# Results for crystals of three elements: density and mean nearest-neighbour distance

We calculated the density and mean nearest-neighbour distance of 16 crystals of three elements. The calculations used revTPSS and were run in VASP 6.6.1. The mean atomic mass column is not computed. It is fixed by the chemical formula.

<table>
<tr><th>crystal</th><th>density (g/cm³)</th><th>mean nearest-neighbour distance (Å)</th><th>mean atomic mass (u)</th></tr>
<tr><td>TaWN2 (P-3m1)</td><td>15.6</td><td>2.2062</td><td>98.2</td></tr>
<tr><td>TaNb7N8 (Fmm2)</td><td>9.0</td><td>2.2224</td><td>59.0</td></tr>
<tr><td>Lu4Sb3P (Pm-3m)</td><td>8.8</td><td>2.9547</td><td>137.0</td></tr>
<tr><td>TaNb7C8 (Fmm2)</td><td>8.4</td><td>2.2631</td><td>58.0</td></tr>
<tr><td>Al2RhRu (P4/mmm)</td><td>8.1</td><td>2.5770</td><td>64.5</td></tr>
<tr><td>Pb2TeSe (Cm)</td><td>8.1</td><td>3.0954</td><td>155.2</td></tr>
<tr><td>Pb4Te3S (Pm-3m)</td><td>8.0</td><td>3.1879</td><td>155.5</td></tr>
<tr><td>ZnAgSb (half-Heusler)</td><td>7.7</td><td>2.7393</td><td>98.3</td></tr>
<tr><td>ZrTi2N3 (I4/mmm)</td><td>6.0</td><td>2.1089</td><td>38.2</td></tr>
<tr><td>VMo4Si10 (I4/mmm)</td><td>6.0</td><td>2.5680</td><td>47.7</td></tr>
<tr><td>Ti2PI (P-6m2)</td><td>5.8</td><td>2.5831</td><td>63.4</td></tr>
<tr><td>In2SbAs (P-4m2)</td><td>5.6</td><td>2.7136</td><td>106.6</td></tr>
<tr><td>NaCrO2 (C2/m)</td><td>4.4</td><td>2.1002</td><td>26.7</td></tr>
<tr><td>Mg3CdO4 (Pm)</td><td>4.0</td><td>1.9996</td><td>31.2</td></tr>
<tr><td>Na3NbS4 (I-43m)</td><td>2.7</td><td>2.5281</td><td>36.3</td></tr>
<tr><td>Li2ClF (P4/mmm)</td><td>2.2</td><td>2.3077</td><td>17.1</td></tr>
</table>

At the top of the range in mean nearest-neighbour distance is Pb4Te3S, with 3.1879 Å. At the bottom is Mg3CdO4, with 1.9996 Å. In general, a higher mean atomic mass goes with a larger mean nearest-neighbour distance. Compare TaWN2 with VMo4Si10. The mean atomic mass is 98.2 u for TaWN2 and 47.7 u for VMo4Si10. The mean nearest-neighbour distance is 2.2062 Å for TaWN2 and 2.5680 Å for VMo4Si10, so it is smaller for the crystal with the higher mean atomic mass. ZrTi2N3 and Li2ClF form one more exception. The mean atomic mass is higher for ZrTi2N3 (38.2 u) than for Li2ClF (17.1 u). The mean nearest-neighbour distance, however, is smaller for ZrTi2N3. It is 2.1089 Å, compared with 2.3077 Å for Li2ClF.